Calculated values (r2SCAN, the unnamed code) of the maximum gap near the Fermi level and change in volume per atom for 16 point defects in crystals that contain hafnium follow.

| crystal | crystal structure | defect | max. gap near the Fermi level (eV) | change in volume (%) |
|---|---|---|---|---|
| HfSiN2O | P2_1 | Bi-doped, cell of 30 atoms | 2.1 | 4.7 |
| BaHfN2 | P4/nmm | P-doped, cell of 32 atoms | 1.5 | 3.5 |
| HfCu2Se3 | C2/m | I-doped, cell of 24 atoms | 0.9 | 3.4 |
| HfSiC2 | P3m1 | P-doped, cell of 36 atoms | 1.4 | 3.0 |
| MgHfIn2O6 | P-3m1 | Bi-doped, cell of 40 atoms | 1.0 | 2.9 |
| HfO2 | Pca2_1 | 6.25% Y | 4.9 | 1.3 |
| CaHf2PbO6 | Imm2 | La-doped, cell of 40 atoms | 3.8 | 1.1 |
| Hf3SiO8 | Immm | Al-doped, cell of 48 atoms | 3.5 | 1.0 |
| Zr3HfO8 | I-42m | Y-doped, cell of 48 atoms | 4.7 | 1.0 |
| HfW2O8 | P-3m1 | Ta-doped, cell of 33 atoms | 4.1 | 0.6 |
| La2MgHfO6 | P2_1/c | N-doped, cell of 40 atoms | 3.1 | 0.5 |
| HfTiPb2O6 | I4mm | In-doped, cell of 40 atoms | 0.9 | 0.0 |
| SrHfO3 | I4/mcm | Na-doped, cell of 30 atoms | 4.7 | -0.1 |
| HfTi3O8 | Immm | V-doped, cell of 36 atoms | 0.9 | -0.5 |
| Zr2HfTiO8 | I-42m | V-doped, cell of 60 atoms | 1.4 | -1.2 |
| HfSnO4 | P-42_1m | Ge-doped, cell of 24 atoms | 2.8 | -3.3 |

The mean maximum gap near the Fermi level is 1.1 eV among the 3 crystals that contain titanium and 3.0 eV among the rest. No clear link between maximum gap near the Fermi level and change in volume per atom appears here.